## Crystals that contain oxygen: elastic constant C11 and longitudinal speed of sound

Below are 9 crystals that contain oxygen. For each one the elastic constant C11 and longitudinal speed of sound were calculated with PBEsol, using VASP 6.6.1.

| crystal | C11 (GPa) | longitudinal speed of sound (km/s) |
|---|---|---|
| GaPO4 (I-4) | 55.70 | 4.00 |
| Ba2MgTeO6 (Fm-3m) | 206.14 | 5.96 |
| LaYO3 (P3m1) | 225.00 | 5.46 |
| AlGaCu2O4 (R-3m) | 268.11 | 6.85 |
| Sr2LuFeO6 (Fm-3m) | 291.50 | 6.21 |
| Sr2VGaO6 (Fm-3m) | 292.48 | 7.40 |
| HfZn2SnO6 (R3) | 313.69 | 6.16 |
| ScAl2BiO6 (R3) | 349.55 | 6.78 |
| RbNbO3 (cubic perovskite) | 396.97 | 7.82 |

RbNbO3 has the highest longitudinal speed of sound in the table, 7.82 km/s. The lowest longitudinal speed of sound belongs to GaPO4, with 4.00 km/s. As a rule, the longitudinal speed of sound is higher in the crystals whose elastic constant C11 is higher. The rule is not strict. The trend fails for HfZn2SnO6 and AlGaCu2O4. Their elastic constant C11 values are 313.69 GPa and 268.11 GPa. Their longitudinal speed of sound values are 6.16 km/s and 6.85 km/s. The longitudinal speed of sound of HfZn2SnO6 is lower, although its elastic constant C11 is higher. Likewise, ScAl2BiO6 does not follow the trend when set beside Sr2VGaO6. It has a higher elastic constant C11 (349.55 GPa against 292.48 GPa). Yet its longitudinal speed of sound is lower (6.78 km/s against 7.40 km/s).